Below are Fermi velocity and electron–phonon coupling constant of 8 crystals of space group P-6m2 that contain platinum. All values were calculated with PBEsol using the unnamed plane-wave code.

| crystal | mean Fermi velocity (×10⁵ m/s) | electron–phonon coupling λ |
|---|---|---|
| Pd3Pt | 2.540 | 0.603 |
| PtIr3 | 4.225 | 0.705 |
| Zn3Pt | 7.537 | 0.375 |
| Au3Pt | 9.134 | 0.229 |
| PtRh3 | 3.523 | 0.523 |
| PtRu3 | 5.002 | 0.381 |
| Pt3Ir | 3.139 | 0.949 |
| CuPt3 | 4.344 | 0.364 |

The electron–phonon coupling constant is largest for Pt3Ir at 0.949 and smallest for Au3Pt at 0.229. Crystals with a larger electron–phonon coupling constant mostly have a lower Fermi velocity. PtIr3 and Pd3Pt go against this: PtIr3 has the larger electron–phonon coupling constant (0.705 against 0.603), yet its Fermi velocity is higher, 4.225 ×10⁵ m/s against 2.540 ×10⁵ m/s.